**Calculated density of states near the Fermi level, change in volume per atom and distance to the site's neighbours of point defects in crystals that contain germanium**

The table lists the density of states near the Fermi level, change in volume per atom and distance to the site's neighbours of 8 point defects in crystals that contain germanium, calculated with SCAN in VASP 6.6.1.

| crystal | crystal structure | defect | DOS within 0.4 eV of the Fermi level (states/eV per atom) | change in volume (%) | mean distance to neighbours (Å) |
|---|---|---|---|---|---|
| W4Si7Ge | Amm2 | As-doped, cell of 24 atoms | 0.149 | 0.89 | 2.661 |
| Si4Ge3Sn | P3m1 | 25% Al | 0.234 | 3.40 | 2.467 |
| SiGeSn2 | R3m | 25% Sb | 0.261 | 1.82 | 2.631 |
| GeSn | zinc blende | 25% Al | 0.286 | -4.56 | 2.511 |
| YAl2Ge2 | P-3m1 | As-doped, cell of 30 atoms | 0.301 | 0.38 | 2.560 |
| Ge | Ia-3 | 12.5% Sb | 0.343 | 6.86 | 2.737 |
| NiPdGe | P4/nmm | 25% Fe | 0.357 | -1.06 | 2.805 |
| Si7Ge | R-3m | Mg-doped, cell of 32 atoms | 0.466 | 2.18 | 2.707 |

The largest change in volume per atom in the table belongs to Ge with 12.5% Sb (6.86 %), the smallest to GeSn with 25% Al (-4.56 %). Knowing the change in volume per atom of a crystal in this table says little about its distance to the site's neighbours.